**Calculated surface energy, mean nearest-neighbour distance and density of states near the Fermi level of films that contain tungsten**

What follows is a table of 6 films that contain tungsten together with their surface energy, mean nearest-neighbour distance and density of states near the Fermi level. The values are not measured but calculated, using rev-vdW-DF2 as implemented in CP2K 2026.2.

| crystal | crystal structure | film | surface energy (J/m²) | mean nearest-neighbour distance (Å) | DOS within 0.2 eV of the Fermi level (states/eV per atom) |
|---|---|---|---|---|---|
| WSiGe(110) | I4mm | 4.6 Å | 2.06 | 2.526 | 0.873 |
| NbW2(10-10) | CdI2 type | 11.7 Å | 3.63 | 2.658 | 0.655 |
| WP2(100) | C2/m | 11.2 Å | 1.83 | 2.425 | 0.488 |
| WSi2(001) | I4/mmm | 3.9 Å | 2.57 | 2.550 | 1.049 |
| WMo2(001) | Fmmm | 6.7 Å | 3.19 | 2.673 | 0.986 |
| WMo(010) | Cmmm | 6.7 Å | 3.43 | 2.680 | 0.917 |

The mean nearest-neighbour distance and the surface energy tend to go together: where the mean nearest-neighbour distance is larger, the surface energy is mostly higher as well. The tendency does not hold everywhere. Compared with NbW2(10-10), WMo2(001) has the larger mean nearest-neighbour distance (2.673 Å against 2.658 Å) but a surface energy that is lower, 3.19 J/m² against 3.63 J/m². Of the crystals listed, WMo(010) has the largest mean nearest-neighbour distance, 2.680 Å, and WP2(100) the smallest, at 2.425 Å.